Using Quantum ESPRESSO 7.5, the defect formation energy and gap between filled and empty levels were calculated at the PBE level for 9 point defects in crystals that contain aluminium, and the values are summarised in the following table.

| crystal | crystal structure | defect | defect formation energy (eV) | gap between filled and empty levels (eV) |
|---|---|---|---|---|
| AlGaIn2O6 | P-6m2 | Ga-on-In antisite, cell of 30 atoms | −0.28 | 1.53 |
| ScAl2GaO6 | R3 | Al vacancy (site 1 of 2), cell of 39 atoms | 11.96 | 0.00 |
| Al2Ga3As3P2 | R3m | Ga-on-P antisite (next to 4 Al), cell of 30 atoms | 3.12 | 0.00 |
| Al2GaN3 | Cm | Ga vacancy (site 1 of 2), cell of 35 atoms | 7.07 | 0.14 |
| AlGaPN | P3m1 | Al-on-Ga antisite, cell of 36 atoms | −1.20 | 0.00 |
| Sc2Al3In3N8 | Cmm2 | In-on-Sc antisite (site 1 of 2), cell of 32 atoms | 3.35 | 1.45 |
| Al3GaIn2N6 | Cm | F interstitial, cell of 37 atoms | 0.09 | 0.00 |
| ScAlGa2O6 | R3 | Ga-on-Al antisite, cell of 40 atoms | 2.90 | 3.71 |
| ScAlO3 | R3c | Al vacancy, cell of 39 atoms | 11.64 | 0.10 |

We find no evident correlation between the defect formation energy and the gap between filled and empty levels across these crystals.

In each case the defect carries no charge, and the energy is referenced to exchange of atoms with the pure elements.